## Table of longitudinal speed of sound, Debye temperature, Poisson's ratio and density for crystals that contain selenium

Here are 6 crystals that contain selenium. The longitudinal speed of sound, Debye temperature, Poisson's ratio and density in each row come from PBE calculations run in VASP.

| crystal | structure | longitudinal speed of sound (km/s) | elastic Debye temperature (K) | Poisson's ratio | density (g/cm³) |
|---|---|---|---|---|---|
| HgSe | zinc blende | 2.85 | 145.14 | 0.35 | 7.5 |
| Cd4Te3Se | P-43m | 3.23 | 161.36 | 0.35 | 5.5 |
| ScSnSe2I | I-4m2 | 3.46 | 167.91 | 0.36 | 4.4 |
| GePb3Se4 | Pm-3m | 3.44 | 214.10 | 0.25 | 7.4 |
| K8SeS3 | Pm-3m | 3.99 | 223.49 | 0.28 | 1.9 |
| Ba2SeS | P4/mmm | 3.89 | 225.61 | 0.25 | 4.6 |

The density ranges from 1.9 g/cm³ for K8SeS3 up to 7.5 g/cm³ for HgSe. Crystals with a higher density mostly have a lower longitudinal speed of sound. Cd4Te3Se and GePb3Se4 are one counterexample. The density of GePb3Se4 (7.4 g/cm³) is higher than that of Cd4Te3Se (5.5 g/cm³), but the longitudinal speed of sound of GePb3Se4 (3.44 km/s) is higher than that of Cd4Te3Se (3.23 km/s). The density of HgSe is 7.5 g/cm³, that of GePb3Se4 7.4 g/cm³, close to each other. Yet the longitudinal speed of sound is 2.85 km/s for HgSe and 3.44 km/s for GePb3Se4.